# Table of crystals that contain tellurium with formation energy and minimum optical phonon frequency

Below are 14 crystals that contain tellurium. Their formation energy and minimum optical phonon frequency were calculated with rev-vdW-DF2. The program was CP2K 2026.2. The mean atomic mass was not calculated. It is taken from the formula.

| crystal | mean atomic mass (u) | formation energy (eV/atom) | min. optical phonon at Γ (cm⁻¹) |
|---|---|---|---|
| SnBiSbTe4 (R3m) | 137.12 | −0.23 | 32.9 |
| W3MoTe8 (Imm2) | 139.02 | −0.02 | 18.9 |
| HfSnTe2S2 (Imma) | 102.75 | −0.76 | 33.6 |
| ScGe2SbTe5 (R3m) | 105.55 | −0.42 | 25.1 |
| LiInTe2 (R3m) | 94.24 | −0.55 | 27.2 |
| TaCuAg2Te4 (P-42m) | 121.33 | −0.23 | −38.0 |
| WMoTe3S (P3m1) | 115.77 | −0.30 | 23.2 |
| PtWTe4 (P2/m) | 148.22 | 0.05 | 43.9 |
| GeSnTe2 (R3m) | 111.63 | −0.22 | 59.6 |
| Sn5Te4Se (I4/mmm) | 118.29 | −0.36 | −62.5 |
| AgInTe2 (P-4m2) | 119.47 | −0.19 | 26.4 |
| Ga2Te2Se (R-3m) | 94.72 | −0.29 | −86.6 |
| KLiTe (P6_3/mmc) | 57.88 | −1.08 | 53.7 |
| AlPbTe3 (P-31m) | 123.40 | −0.16 | −33.8 |

Compare the minimum optical phonon frequency with the mean atomic mass. No clear pattern appears. GeSnTe2 has the highest minimum optical phonon frequency, with 59.6 cm⁻¹. Ga2Te2Se has the lowest, with −86.6 cm⁻¹. Check the phonon table for negative frequencies. Each one stands for an imaginary frequency. Their presence means that this form of the structure is not stable.